### Selected crystals that contain cobalt and their calculated density of states near the Fermi level, formation energy, degree of spin polarisation near the Fermi level and maximum atomic spin moment

The following table presents the density of states near the Fermi level, formation energy, degree of spin polarisation near the Fermi level and maximum atomic spin moment of 9 crystals that contain cobalt, as calculated with PBEsol using VASP 6.6.1.

| crystal | structure | DOS within 0.2 eV of the Fermi level (states/eV per atom) | formation energy (eV/atom) | degree of spin polarisation (%) | max. spin moment of an atom (μB) |
|---|---|---|---|---|---|
| AlCo2Ni | I4/mmm | 1.16 | -0.25 | 63.84 | 1.2 |
| Al2Co3Cu3 | Fmmm | 0.90 | -0.18 | 67.29 | 1.0 |
| CoPd3Ge2 | Amm2 | 0.92 | -0.14 | 51.52 | 1.4 |
| ScCo5 | P6/mmm | 1.51 | -0.10 | 73.70 | 1.5 |
| Li2Co3Ni3C2 | P-4m2 | 0.74 | -0.03 | 58.67 | 0.4 |
| Fe3Co3PtW | P-4m2 | 0.97 | -0.02 | 29.27 | 2.3 |
| MnCo2Ni | P4/mmm | 1.46 | 0.02 | 40.04 | 2.1 |
| FeCo2Au4 | R-3m | 1.07 | 0.26 | 72.84 | 2.8 |
| Co2AgPd | P2/m | 1.20 | 0.30 | 74.52 | 1.8 |

Crystals with a larger maximum atomic spin moment generally have a higher formation energy as well, although the relation is not strict. One deviation concerns AlCo2Ni and Li2Co3Ni3C2. The maximum atomic spin moment is larger for AlCo2Ni, at 1.2 μB against 0.4 μB, but the formation energy of AlCo2Ni, -0.25 eV/atom, is lower than that of Li2Co3Ni3C2, -0.03 eV/atom.

Another exception concerns Fe3Co3PtW, whose maximum atomic spin moment of 2.3 μB is larger than the 1.8 μB of Co2AgPd, while its formation energy of -0.02 eV/atom is nonetheless lower than the 0.30 eV/atom of Co2AgPd. Among the crystals in the table, Co2AgPd has the highest formation energy, at 0.30 eV/atom, and AlCo2Ni has the lowest formation energy, at -0.25 eV/atom.